Computed elastic constant C44, elastic constant C12 and elastic constant C11 for crystals with the fcc structure

Here we look at 7 crystals with the fcc structure. For each one, the elastic constant C44, elastic constant C12 and elastic constant C11 were computed with LAK, using VASP, and the results are collected in the table.

| crystal | C44 (GPa) | C12 (GPa) | C11 (GPa) |
|---|---|---|---|
| Ru | 219.2 | 207.8 | 422.52 |
| Ir | 247.3 | 204.9 | 559.48 |
| Ni | 143.8 | 156.8 | 296.23 |
| Co | 157.9 | 155.0 | 242.06 |
| Rh | 161.6 | 153.8 | 359.29 |
| Au | 16.4 | 95.7 | 110.50 |
| Ti | 73.4 | 95.1 | 133.77 |

A crystal with a higher elastic constant C11 will, more often than not, also have a higher elastic constant C44. Ni and Co run against this tendency. Ni has the higher elastic constant C11 of the two (296.23 GPa and 242.06 GPa), while its elastic constant C44 is lower (143.8 GPa and 157.9 GPa). Of all the crystals listed, Ir has the highest elastic constant C44 and Au the lowest elastic constant C44, with 247.3 GPa and 16.4 GPa.